Computed electron affinity, band gap and ionisation energy for a set of films that contain selenium

For 7 films that contain selenium, the electron affinity, band gap and ionisation energy are given in the following table. The values were obtained from calculations with PBE0@PBE in GPAW 26.7.0. A different method, PBEsol, had been used to relax the crystal structures before these calculations were made.

```
crystal,crystal structure,film,electron affinity (eV),band gap (eV),ionisation energy (eV)
Zn3SeS2(100),Imm2,3.9 Å,2.6,4.596,7.165
Zn4SeS3(010),Cm,5.8 Å,2.7,4.527,7.272
ZnSe(11-20),wurtzite,6.0 Å,2.9,4.062,6.985
MgZnSe2(11-20),R3m,8.2 Å,3.1,3.975,7.037
Cd2SeS(11-20),P3m1,6.3 Å,3.5,3.468,6.923
Pb2SeS(11-20),R-3m,8.5 Å,3.0,2.374,5.350
TlBiTeSe(11-20),R3m,6.5 Å,3.7,1.285,5.016
```

The smallest electron affinity in this set, 2.6 eV, belongs to Zn3SeS2(100), and the largest electron affinity, 3.7 eV, belongs to TlBiTeSe(11-20). As a rule, crystals with a larger electron affinity are seen to have a smaller band gap, although there are exceptions.

Not all crystals follow the trend, as MgZnSe2(11-20) and Pb2SeS(11-20) show. The electron affinity is larger for MgZnSe2(11-20) (3.1 eV versus 3.0 eV), but the band gap of MgZnSe2(11-20), 3.975 eV, is larger than that of Pb2SeS(11-20), 2.374 eV. For the 4 crystals that contain zinc, the electron affinity averages 2.8 eV. The remaining crystals average 3.4 eV.